The values in the following table are the maximum gap near the Fermi level and maximum atomic spin moment of 10 point defects in crystals that contain nitrogen. I obtained them from PBEsol+D3 calculations carried out in SIESTA. The structures used here had been relaxed beforehand with PBEsol, not with the method of the calculations themselves.

| crystal | crystal structure | defect | max. gap near the Fermi level (eV) | max. spin moment of an atom (μB) |
|---|---|---|---|---|
| InAlN2 | Cm | Si-doped, +1% biaxial strain in the (10-10) plane, cell of 32 atoms | 0.505 | 0.3 |
| LiNO3 | R-3c | Li vacancy, cell of 39 atoms | 2.972 | 0.1 |
| Si3N4 | I-43d | N vacancy, cell of 27 atoms | 1.804 | 0.2 |
| La2NCl3 | Ibam | N interstitial, cell of 25 atoms | 1.783 | 0.4 |
| Al2Ga3InN6 | P3m1 | N vacancy (site 4 of 6), cell of 35 atoms | 1.110 | 0.2 |
| AlGa4InN6 | Cm | N interstitial, cell of 37 atoms | 0.261 | 0.5 |
| AlN | wurtzite | N vacancy, −0.5% biaxial strain in the (0001) plane, cell of 35 atoms | 2.721 | 0.2 |
| Al2GaN3 | Cm | Pb-doped, cell of 36 atoms | 1.817 | 0.2 |
| Si5GeN8 | I-4 | N vacancy (next to 3 Si), cell of 27 atoms | 1.157 | 0.3 |
| LaN3O6 | R3m | 16.7% C | 1.012 | 0.6 |

A larger maximum atomic spin moment mostly goes with a smaller maximum gap near the Fermi level in this table. The tendency does not hold for the N interstitial in La2NCl3 and the N vacancy in Al2Ga3InN6: with 0.4 μB the maximum atomic spin moment of the N interstitial in La2NCl3 is larger than the 0.2 μB of the N vacancy in Al2Ga3InN6, while the maximum gap near the Fermi level of the N interstitial in La2NCl3, 1.783 eV, is larger than that of the N vacancy in Al2Ga3InN6, 1.110 eV. The maximum atomic spin moment ranges from 0.1 μB for the Li vacancy in LiNO3 to 0.6 μB for LaN3O6 with 16.7% C.